# Minimum direct gap, volume per atom and density for a set of crystals of space group P-3m1 that contain fluorine

The table below lists the minimum direct gap, volume per atom and density of 16 crystals of space group P-3m1 that contain fluorine, all calculated with PBE in VASP 6.6.1.

```
crystal     minimum direct gap (eV)  volume per atom (Å³)  density (g/cm³)
Li2AgF3                         2.3                  10.4             4.74
Na2LiF3                         6.6                  11.4             2.67
Mg2NF                           0.3                  12.0             2.82
Na5LiF6                         6.3                  12.2             2.68
Al2GaF9                         6.1                  12.7             3.21
Ca2MgF6                         6.8                  12.8             3.15
ScInF6                          4.1                  12.9             4.39
Ca2PbF6                         5.0                  15.3             4.83
Ca2NF                           1.6                  16.1             2.91
Rb2GeF6                         5.8                  16.9             3.89
Rb2TiF6                         4.9                  17.3             3.56
Ba2MgF6                         5.6                  17.3             4.40
Rb2HfF6                         7.1                  18.4             4.65
Cs2TiF6                         4.9                  19.8             3.99
Ba2NF                           1.7                  22.8             5.60
Cs4TaBiF12                      2.8                  23.7             4.48
```

Among these crystals, Rb2HfF6 has the largest minimum direct gap, at 7.1 eV, while Mg2NF has the smallest, at 0.3 eV. Knowing the minimum direct gap of a crystal in this set says little about its density. The 3 crystals that contain nitrogen have a mean minimum direct gap of 1.2 eV, compared with 5.3 eV for the rest.